Computed values of volume per atom, shear modulus and elastic constant C13, crystals of three elements

Here you find 12 crystals of three elements, each with its volume per atom, shear modulus and elastic constant C13. These numbers come from WC calculations run in SIESTA 5.4.2.

```
crystal            volume per atom (Å³)  shear modulus (GPa)  C13 (GPa)
CaFeO2 (P4/mmm)                   11.46                82.51         51
LiBeP (P4/nmm)                    12.93                47.47         24
Ti2N2O (I4/mmm)                   14.06                42.16        136
Li4AsH (I4_1/a)                   15.00                11.97         17
Zr2N2O (I4/mmm)                   17.69                36.23        129
Zn3CdS4 (P3m1)                    20.40                26.29         59
BaLi2Se2 (I4/mmm)                 22.73                25.58         25
ZnGeAs2 (I-42d)                   22.79                38.94         57
Zn2TeS (P3m1)                     23.37                22.68         40
BaAg2Se2 (I4/mmm)                 24.37                23.28         42
Zn2AsI (R3m)                      26.96                15.58         13
InAlSb2 (I-42d)                   32.04                25.11         38
```

The shear modulus is highest for CaFeO2 (82.51 GPa) and lowest for Li4AsH (11.97 GPa). Crystals with a higher shear modulus mostly have a smaller volume per atom. ZnGeAs2 and Li4AsH go against this tendency. With a shear modulus of 38.94 GPa, ZnGeAs2 is above Li4AsH (11.97 GPa), while the volume per atom of ZnGeAs2, 22.79 Å³, is larger than that of Li4AsH, 15.00 Å³. Among the entries, 3 crystals contain oxygen. Their shear modulus averages 53.63 GPa, and that of the other crystals 26.32 GPa.